# Distance to the site's neighbours and change in volume per atom across point defects in crystals that contain zinc

Below are 8 point defects in crystals that contain zinc. For each one, the table gives distance to the site's neighbours and change in volume per atom. The values come from rigid-ion Morse calculations in LAMMPS.

| crystal | crystal structure | defect | mean distance to neighbours (Å) | change in volume (%) |
|---|---|---|---|---|
| ZnGeO3 | R-3 | Mg-doped, cell of 40 atoms | 2.06 | 0.242 |
| ZnAl2O4 | spinel | Mg-doped, cell of 28 atoms | 1.94 | 0.170 |
| MgZn3O4 | Cm | Mn-doped, −2.4% biaxial strain in the (11-20) plane, cell of 32 atoms | 2.04 | 0.879 |
| TiZn2O4 | P4_322 | Zr-doped, cell of 28 atoms | 2.07 | 2.516 |
| ZnO | wurtzite | Co-doped, cell of 48 atoms | 1.98 | 0.120 |
| Mg3Zn5O8 | Amm2 | 10% Ni | 1.98 | 0.117 |
| ZnSiO3 | R-3 | 7.14% Sn | 1.99 | 1.901 |
| TiZnO3 | R3c | Zr-doped, cell of 40 atoms | 2.06 | 1.902 |

Sort the crystals by distance to the site's neighbours. The change in volume per atom then mostly rises along the list. So a larger distance to the site's neighbours tends to go with a larger change in volume per atom. Mg-doped ZnGeO3 and ZnSiO3 with 7.14% Sn are one exception. The distance to the site's neighbours of Mg-doped ZnGeO3 is larger (2.06 Å against 1.99 Å). But its change in volume per atom is smaller (0.242 % against 1.901 %). The largest change in volume per atom in the table belongs to Zr-doped TiZn2O4. The smallest belongs to Mg3Zn5O8 with 10% Ni.